The table lists the volume per atom, Young's modulus and maximum zone-centre phonon frequency without LO shift of 8 crystals of three elements, calculated with r2SCAN in the unnamed plane-wave code. The column for mean atomic mass is derived from the formula alone.

<table>
<tr><th>crystal</th><th>structure</th><th>volume per atom (Å³)</th><th>mean atomic mass (u)</th><th>Young's modulus (GPa)</th><th>max. phonon at Γ, no LO shift (cm⁻¹)</th></tr>
<tr><td>AlCuAg</td><td>half-Heusler</td><td>16.8</td><td>66</td><td>26.32</td><td>238.47</td></tr>
<tr><td>LiSc2Rh</td><td>Heusler</td><td>17.5</td><td>50</td><td>75.21</td><td>400.11</td></tr>
<tr><td>Al2BiAs</td><td>P-4m2</td><td>27.2</td><td>84</td><td>85.14</td><td>349.75</td></tr>
<tr><td>GaInAs2</td><td>R3m</td><td>25.6</td><td>84</td><td>89.39</td><td>248.25</td></tr>
<tr><td>ScNbO4</td><td>P2/c</td><td>11.6</td><td>34</td><td>184.45</td><td>820.63</td></tr>
<tr><td>Zr2RuC</td><td>P6_3/mmc</td><td>15.6</td><td>74</td><td>211.18</td><td>510.85</td></tr>
<tr><td>NbWMo2</td><td>P2/m</td><td>16.2</td><td>117</td><td>299.10</td><td>259.14</td></tr>
<tr><td>YSc2N3</td><td>P-3m1</td><td>12.5</td><td>37</td><td>353.15</td><td>634.66</td></tr>
</table>

Volume per atom and maximum zone-centre phonon frequency without LO shift mostly move in opposite directions here. Compare Al2BiAs and AlCuAg: the volume per atom is 27.2 Å³ against 16.8 Å³, the maximum zone-centre phonon frequency without LO shift 349.75 cm⁻¹ against 238.47 cm⁻¹, so Al2BiAs combines a larger volume per atom with a maximum zone-centre phonon frequency without LO shift that is higher.

The maximum zone-centre phonon frequency without LO shift ranges from 238.47 cm⁻¹ for AlCuAg to 820.63 cm⁻¹ for ScNbO4. Mean maximum zone-centre phonon frequency without LO shift: 618.47 cm⁻¹ for the 3 crystals that contain scandium, 321.29 cm⁻¹ for the rest.